For 14 crystals that contain copper, the table reports the formation energy and density. These are calculated values: VASP 6.6.1 was used with PBEsol throughout. The mean atomic mass needs no calculation. It is given by the formula of each crystal.

```
crystal	structure	formation energy (eV/atom)	density (g/cm³)	mean atomic mass (u)
CoCu4Ag	R-3m	0.64	8.00	70.16
Cu3Pb	I4/mmm	0.25	11.13	99.46
Y6Fe3Cu	P-3	0.10	5.92	76.45
Cu4BrCl3	P4/mmm	0.04	5.76	55.05
Cu3SbTe4	C2/m	0.02	7.47	102.85
Cu3Pt2	R-3m	-0.05	14.73	116.16
AlCuRu	Fmmm	-0.05	8.01	63.87
Ti2NbCo8Cu	Pmm2	-0.21	8.65	60.30
InCuPd	P-6m2	-0.24	10.12	94.93
FeCu3Se2S2	P-42m	-0.25	5.09	58.57
GaCuSe2	P4/mmm	-0.26	6.79	72.80
Al8CoCu2Rh	P422	-0.37	4.86	42.07
InCuO	Aem2	-0.45	6.46	64.79
AlGaCu2O4	P-31m	-1.78	5.73	35.97
```

In most cases, a crystal whose density is higher also has a mean atomic mass that is higher, although there are exceptions. Ti2NbCo8Cu and Y6Fe3Cu go against this tendency. The density of Ti2NbCo8Cu (8.65 g/cm³) is higher than that of Y6Fe3Cu (5.92 g/cm³), yet its mean atomic mass (60.30 u) is lower than the mean atomic mass of Y6Fe3Cu (76.45 u). Y6Fe3Cu is less dense than Ti2NbCo8Cu even though its atoms are heavier. The reason is that they take up more room, with a volume per atom of 21.428 Å³ against 11.571 Å³. AlCuRu and GaCuSe2 also go against the tendency. Of the two, AlCuRu has the higher density (8.01 g/cm³ versus 6.79 g/cm³), and still its mean atomic mass is lower, with 63.87 u for AlCuRu against 72.80 u for GaCuSe2. In GaCuSe2 the volume per atom is 17.817 Å³, while in AlCuRu it is 13.242 Å³. This larger volume is why GaCuSe2 is the less dense of the two, despite its heavier atoms. Cu3Pt2 has the highest density in this set, 14.73 g/cm³, while Al8CoCu2Rh has the lowest, 4.86 g/cm³.